Crystals that contain scandium: calculated minimum optical phonon frequency, longitudinal speed of sound and Young's modulus

Listed below are the minimum optical phonon frequency, longitudinal speed of sound and Young's modulus of 17 crystals that contain scandium. All values were calculated at the PET-OMat-S+D3(BJ) level, with UPET 0.3.1 used throughout.

| crystal | min. optical phonon at Γ (cm⁻¹) | longitudinal speed of sound (km/s) | Young's modulus (GPa) |
|---|---|---|---|
| SrScGeH (P-6m2) | 102 | 4.7 | 76 |
| Sc5AlGaN7 (Cm) | 116 | 9.2 | 340 |
| Sc5InN6 (P4/mmm) | 102 | 8.7 | 343 |
| YScGaN3 (P3m1) | 90 | 7.0 | 198 |
| YSc2N3 (P-3m1) | 152 | 8.7 | 342 |
| Sc2AlInN4 (R-3m) | 117 | 8.1 | 301 |
| YSc2InN4 (Pmm2) | 108 | 7.6 | 294 |
| Sc2Al2InN5 (R-3m) | 101 | 8.7 | 357 |
| YScIn2N4 (P4mm) | 102 | 6.8 | 264 |
| YSc2N3 (C2/m) | 145 | 8.7 | 341 |
| Y2Sc3In2N7 (R3m) | 63 | 7.3 | 273 |
| ScInCu2O4 (R-3m) | 39 | 5.8 | 106 |
| ScIn2N3 (Cmc2_1) | 98 | 5.8 | 128 |
| Sc3Al2N5 (Immm) | 93 | 10.1 | 387 |
| Sc2AlN3 (I4/mmm) | 120 | 10.1 | 394 |
| ScAlIn2N4 (R3m) | 102 | 7.2 | 289 |
| Y2ScInN4 (C2/m) | 113 | 7.1 | 263 |

The 6 crystals that contain aluminium have a mean longitudinal speed of sound of 8.9 km/s, while the mean for the others is 7.1 km/s. The longitudinal speed of sound and the Young's modulus are found to rise together in most cases. Not every pair fits. For Sc5AlGaN7 the longitudinal speed of sound is 9.2 km/s and the Young's modulus is 340 GPa. For Sc5InN6 they are 8.7 km/s and 343 GPa. The Young's modulus of Sc5AlGaN7 is lower, although its longitudinal speed of sound is higher.

The possibility of making all of these crystals is not shown by these calculations, and some of the crystals exist only on paper.